## Density, mean nearest-neighbour distance and effective hole mass of crystals that contain scandium

The following table gives density, mean nearest-neighbour distance and effective hole mass for 17 crystals that contain scandium, as calculated by CP2K at the PBE level.

| crystal | structure | density (g/cm³) | mean nearest-neighbour distance (Å) | hole mass (mₑ) |
|---|---|---|---|---|
| LaScAl2O6 | I-42m | 5.31 | 1.9903 | 1.0 |
| Ca2ScNbO6 | P4/mmm | 3.94 | 2.1251 | 1.4 |
| ScAlAs2 | R3m | 3.52 | 2.5286 | 0.5 |
| ScGaN2 | P3m1 | 4.47 | 2.0106 | 2.5 |
| ScTlS2 | P6_3/mmc | 5.53 | 2.7613 | 0.3 |
| Sc2GaInO6 | P-6m2 | 4.94 | 2.0611 | 1.2 |
| ScAl2InO6 | R3 | 4.98 | 1.9414 | 2.0 |
| MgSc2SnO6 | P-6m2 | 4.39 | 2.0311 | 1.1 |
| YScB2O6 | R-3 | 3.74 | 1.5576 | 1.7 |
| ScTaO4 | P2/c | 6.80 | 1.9551 | 3.0 |
| La2YScO6 | Pm | 4.98 | 2.1598 | 2.8 |
| KScTi2O6 | I-42m | 4.07 | 2.0590 | 1.1 |
| Sc2AlGaN4 | Pm | 3.94 | 1.9769 | 1.7 |
| ScAl2BiO6 | R3 | 6.21 | 1.9761 | 1.6 |
| Sc2GeTe2S2 | Imm2 | 4.10 | 2.5624 | 0.3 |
| YScInN3 | I4mm | 6.06 | 2.2792 | 0.4 |
| LuScO3 | P3m1 | 7.31 | 2.1651 | 0.8 |

Mean nearest-neighbour distance is almost equal for LaScAl2O6 (1.9903 Å) and ScGaN2 (2.0106 Å), whereas effective hole mass is 1.0 mₑ and 2.5 mₑ respectively. In most cases, the larger the mean nearest-neighbour distance, the smaller the effective hole mass. La2YScO6 departs from the tendency relative to LaScAl2O6: mean nearest-neighbour distance 2.1598 Å against 1.9903 Å, effective hole mass 2.8 mₑ against 1.0 mₑ. Its effective hole mass is thus larger although its mean nearest-neighbour distance is larger.